**Overview of bulk modulus and Young's modulus for crystals of space group C2/m**

The table below lists the bulk modulus and Young's modulus of 7 crystals of space group C2/m, all calculated with SevenNet-0+D3(BJ) in SevenNet.

```
crystal    bulk modulus (GPa)  Young's modulus (GPa)
HfSnPb2O6               160.7                 181.32
ScAlCu2O4               143.3                 144.33
Sc2SiGeO7               142.5                 149.25
ScGaCu2O4               140.1                 113.02
ScInCu2O4               131.5                  83.41
YIn2Cu3O6               126.8                  60.46
Bi4Se3S3                 43.2                  41.20
```

There is a rough trend that the Young's modulus is higher where the bulk modulus is higher. ScAlCu2O4 and Sc2SiGeO7 do not follow this. The bulk modulus of ScAlCu2O4 is higher (143.3 GPa versus 142.5 GPa), but its Young's modulus of 144.33 GPa is lower than the 149.25 GPa of Sc2SiGeO7. Down the group, the Young's modulus drops step by step: ScAlCu2O4 144.33 GPa, ScGaCu2O4 113.02 GPa, ScInCu2O4 83.41 GPa. The highest Young's modulus in the table belongs to HfSnPb2O6 (181.32 GPa), the lowest Young's modulus to Bi4Se3S3 (41.20 GPa).